The table lists the minimum direct gaps of 16 crystals of space group R-3m, calculated with PBEsol in FLEUR. All structures used here were relaxed beforehand with r2SCAN. The mean atomic mass follows from the formula alone and does not depend on the calculations.

| crystal | minimum direct gap (eV) | mean atomic mass (u) |
|---|---|---|
| Li5NCl2 | 2.060 | 15.0 |
| MgGeO2 | 1.382 | 32.2 |
| ZrTiO4 | 1.815 | 33.8 |
| NaNbN2 | 1.302 | 36.0 |
| Y4Zr3HfO14 | 2.856 | 46.9 |
| K2BrCl | 4.440 | 48.4 |
| NaTaN2 | 1.855 | 58.0 |
| MgHgO2 | 2.304 | 64.2 |
| Cs2Ge2O3 | 0.929 | 65.6 |
| LiBiS2 | 1.325 | 70.0 |
| AlAuS2 | 2.010 | 72.0 |
| Cs2Sn2O3 | 0.943 | 78.7 |
| YAuO2 | 2.576 | 79.5 |
| CsICl2 | 2.446 | 82.7 |
| CsLuS2 | 2.650 | 93.0 |
| Cs2Pb2O3 | 1.277 | 104.0 |

K2BrCl has the largest minimum direct gap in the table, and Cs2Ge2O3 has the smallest minimum direct gap. The minimum direct gap and the mean atomic mass show no clear relation in this set. The mean minimum direct gap is 2.982 eV among the 3 crystals that contain chlorine and 1.786 eV among the rest. Going down the group (Cs2Ge2O3 0.929 eV, Cs2Sn2O3 0.943 eV, Cs2Pb2O3 1.277 eV), the minimum direct gap increases at every step.